**Mean nearest-neighbour distance and minimum optical phonon frequency for a set of crystals that contain silicon**

The table below gives the mean nearest-neighbour distance and minimum optical phonon frequency of 13 crystals that contain silicon. All values were calculated with CHGNet 0.3.0 in the chgnet package.

| crystal | mean nearest-neighbour distance (Å) | min. optical phonon at Γ (cm⁻¹) |
|---|---|---|
| RuSi (P2_13) | 2.400 | 48.83 |
| Cs2SiF6 (Fm-3m) | 2.060 | 62.78 |
| SiGeSnO6 (P2) | 1.701 | −78.87 |
| SiGeO4 (Pmn2_1) | 1.829 | 158.68 |
| SiGe3 (P2_1/m) | 2.436 | 26.67 |
| Zr2HfSiO8 (Pmm2) | 1.986 | −233.34 |
| ZrSi2 (Fddd) | 2.533 | 70.13 |
| Si3Ge (P2_1/m) | 2.388 | 49.16 |
| Si3Ge (P3m1) | 2.384 | 94.63 |
| Si5Ge (Imm2) | 2.376 | 100.80 |
| NiSi2 (fluorite) | 2.337 | −172.12 |
| TiSiO4 (Cmmm) | 1.832 | −90.14 |
| MgSiN2 (I-42d) | 1.850 | 216.04 |

No crystal in the table exceeds the minimum optical phonon frequency of MgSiN2, which is 216.04 cm⁻¹, and none falls below that of Zr2HfSiO8, which is −233.34 cm⁻¹. Knowing the mean nearest-neighbour distance of a crystal in this table tells little about its minimum optical phonon frequency. SiGeO4 and TiSiO4 have nearly the same mean nearest-neighbour distance (1.829 Å and 1.832 Å) but clearly different minimum optical phonon frequency (158.68 cm⁻¹ and −90.14 cm⁻¹). Averaged over the 4 crystals that contain oxygen, the minimum optical phonon frequency is −60.92 cm⁻¹. The remaining crystals give a mean of 55.21 cm⁻¹. If the table shows a negative phonon frequency, that frequency is in fact imaginary. The structure is then not stable in this form.